**Computed minimum direct gap and effective hole mass of crystals that contain sulfur**

Listed below are the minimum direct gap and effective hole mass of 6 crystals that contain sulfur. The values were calculated with GPAW at the PBEsol+D3 level. All calculations were carried out on structures previously relaxed with HSE06+D3. Mean atomic masses were obtained from the formulae rather than from the calculations.

| crystal | structure | mean atomic mass (u) | minimum direct gap (eV) | hole mass (mₑ) |
|---|---|---|---|---|
| CS2 | Pnma | 25.38 | 3.4 | 2.333 |
| CS2 | Cmce | 25.38 | 3.4 | 1.703 |
| CS2 | Pbcn | 25.38 | 3.3 | 1.542 |
| Mg2Al2Te2S3 | P-3m1 | 50.44 | 2.9 | 0.354 |
| Mg2Ga2Te2S3 | P-3m1 | 59.94 | 2.0 | 0.271 |
| Mg2In2Te2S3 | P-3m1 | 69.96 | 1.5 | 0.258 |

A broad positive correlation between effective hole mass and minimum direct gap is observed, with a larger effective hole mass mostly going together with a larger minimum direct gap.